For 8 crystals of two elements, the table gives the band gap, mean nearest-neighbour distance and density. These are calculated values, obtained with r2SCAN+D3(BJ) in VASP 6.6.1.

```
crystal            band gap (eV)  mean nearest-neighbour distance (Å)  density (g/cm³)
RbN3 (P4/mmm)               4.24                                 1.65              2.8
Se2C (Pnma)                 2.24                                 1.70              3.2
ZnS (zinc blende)           2.79                                 2.32              4.2
SiGe7 (Amm2)                0.49                                 2.42              5.0
BaI2 (P-62m)                3.43                                 3.55              5.2
MoO2 (rutile)               0.00                                 1.99              6.2
HfTe5 (Cmcm)                0.00                                 2.88              6.8
InBi2 (P6/mmm)              0.00                                 3.28              9.7
```

In this table, BaI2 has the largest mean nearest-neighbour distance, at 3.55 Å, and RbN3 the smallest, at 1.65 Å. On the whole, a higher density goes with a larger mean nearest-neighbour distance, but not in every case. The trend does not hold for MoO2 and SiGe7. With 6.2 g/cm³ against 5.0 g/cm³, MoO2 has the higher density, and still its mean nearest-neighbour distance, at 1.99 Å, is smaller than that of SiGe7, at 2.42 Å.